For 10 crystals that contain sodium, the elastic constant C11, mean nearest-neighbour distance and elastic constant C12 were computed with MACE-MPA-0 in MACE. The table shows them.

```
crystal,structure,C11 (GPa),mean nearest-neighbour distance (Å),C12 (GPa)
CsNaI2,P-3m1,16.9,3.492,7.4
NaReO4,I4_1/amd,38.6,1.860,8.5
NaBr,rock salt,37.7,3.022,9.2
Na3BrCl2,P-6m2,35.7,2.909,13.9
NaAu3O2,P-3m1,19.8,2.312,19.2
Na3CuCl4,P-43m,26.1,2.509,20.9
Na3AgO2,R-3c,53.2,2.197,23.1
Na3PH6O7,R3,68.1,1.408,27.6
Na4Tl2SeC,R-3m,31.0,2.876,28.5
NaLiGeTeO6,R3,204.2,1.979,80.2
```

On the whole, the mean nearest-neighbour distance is smaller where the elastic constant C11 is higher. Not every pair follows the tendency. NaBr has a higher elastic constant C11 than NaAu3O2 (37.7 GPa against 19.8 GPa), yet its mean nearest-neighbour distance of 3.022 Å is larger than the 2.312 Å of NaAu3O2. Of the crystals in the table, NaLiGeTeO6 has the highest elastic constant C11, 204.2 GPa, and CsNaI2 the lowest elastic constant C11, 16.9 GPa.